For 11 crystals of space group F-43m that contain chlorine, the table gives the formation energy and volume per atom. These are calculated values, obtained with PET-OMat-S in UPET.

```
crystal,formation energy (eV/atom),volume per atom (Å³)
CsRbTl2Cl6,-1.473,36.00
CsRbIn2Cl6,-1.615,34.42
CsRbSnCl6,-1.697,33.20
CsRbPtCl6,-1.448,31.36
CsKAgSbCl6,-1.427,31.25
CsRbInAgCl6,-1.541,29.86
RbKNaInCl6,-1.779,29.64
CsRbAl2Cl6,-1.666,29.30
RbKInAgCl6,-1.506,29.12
RbKLiInCl6,-1.778,27.12
RbKInCuCl6,-1.477,26.48
```

Of all the crystals listed, CsRbTl2Cl6 has the largest volume per atom (36.00 Å³) and RbKInCuCl6 the smallest (26.48 Å³). We see no clear trend linking the volume per atom to the formation energy in this set. The mean volume per atom is 32.20 Å³ for the 7 crystals that contain caesium and 28.09 Å³ for all others.